For 15 crystals that contain oxygen, the minimum direct gaps given here were calculated with PBEsol, using GPAW 26.7.0. The mean atomic mass follows from the formula, so it is not a calculated result.

| crystal | structure | mean atomic mass (u) | minimum direct gap (eV) |
|---|---|---|---|
| Ca4SbPO | I4mm | 47.0 | 1.3 |
| MgAgPO4 | Cmcm | 32.4 | 2.6 |
| TiSiO4 | I-4m2 | 23.3 | 2.4 |
| YInO3 | R3c | 50.3 | 2.7 |
| BiAsO4 | I4_1/a | 58.0 | 3.0 |
| NbSn2SbO6 | Amm2 | 54.8 | 1.3 |
| ZrSiGe2O8 | Cmmm | 32.7 | 2.1 |
| Zr3SnO8 | Amm2 | 43.4 | 3.1 |
| SrSc2ZrO6 | R32 | 36.5 | 3.1 |
| Y2TiPbO6 | R32 | 52.9 | 1.6 |
| SrCeO3 | P3m1 | 55.1 | 2.0 |
| Zr2AlTlO6 | Amm2 | 51.0 | 3.1 |
| WBi2O6 | Aea2 | 77.5 | 1.7 |
| Ba2BiSbO6 | R-3 | 70.1 | 2.8 |
| TiSnPb2O6 | I4mm | 67.7 | 2.6 |

In this table, the mean atomic mass and the minimum direct gap show no clear relation to each other. The 3 crystals that contain antimony have a mean minimum direct gap of 1.8 eV, and the others one of 2.5 eV.

Calculations of this kind do not show whether all of these crystals can be made, and some of them exist only on paper.